Computed maximum zone-centre phonon frequency without LO shift, Debye temperature, longitudinal speed of sound and Young's modulus for crystals that contain tin

Here we look at 12 crystals that contain tin. For each one, the maximum zone-centre phonon frequency without LO shift, Debye temperature, longitudinal speed of sound and Young's modulus were computed with MACE-MPA-0, using MACE, and the results are collected in the table.

| crystal | structure | max. phonon at Γ, no LO shift (cm⁻¹) | elastic Debye temperature (K) | longitudinal speed of sound (km/s) | Young's modulus (GPa) |
|---|---|---|---|---|---|
| SnPb2Se4 | Ama2 | 209.0 | 131 | 2.4 | 26 |
| SiSnSe4 | Fmm2 | 382.4 | 157 | 2.7 | 22 |
| Zr3Mn3Sn2 | P-6m2 | 153.7 | 193 | 3.5 | 47 |
| Co2AgSn | Pmm2 | 214.6 | 251 | 3.9 | 88 |
| Ba2Sr2Si5Sn3 | Cm | 302.6 | 238 | 4.0 | 57 |
| NiCu4PdSn2 | Pmm2 | 198.7 | 281 | 4.3 | 107 |
| Mn2CdFe4Sn | R-3m | 224.1 | 301 | 4.5 | 107 |
| Li2MgSnS4 | Pc | 378.8 | 298 | 4.7 | 43 |
| GeSn4C3 | P-43m | 492.8 | 307 | 4.9 | 102 |
| CdSnO3 | Pca2_1 | 624.4 | 393 | 5.5 | 146 |
| SrHf2SnO6 | P4/mmm | 767.6 | 428 | 5.9 | 196 |
| MgSnN2 | I-42d | 599.5 | 467 | 6.6 | 151 |

The highest longitudinal speed of sound belongs to MgSnN2 (6.6 km/s), the lowest to SnPb2Se4 (2.4 km/s). As a rough rule, crystals with a higher longitudinal speed of sound also tend to have a higher Debye temperature. The trend breaks for Ba2Sr2Si5Sn3 and Co2AgSn: Ba2Sr2Si5Sn3 has a higher longitudinal speed of sound (4.0 km/s, against 3.9 km/s for Co2AgSn), but the Debye temperature of Ba2Sr2Si5Sn3 is lower, at 238 K against 251 K.

These calculations do not settle whether all of the crystals can be made. Some of them have so far only been studied on paper.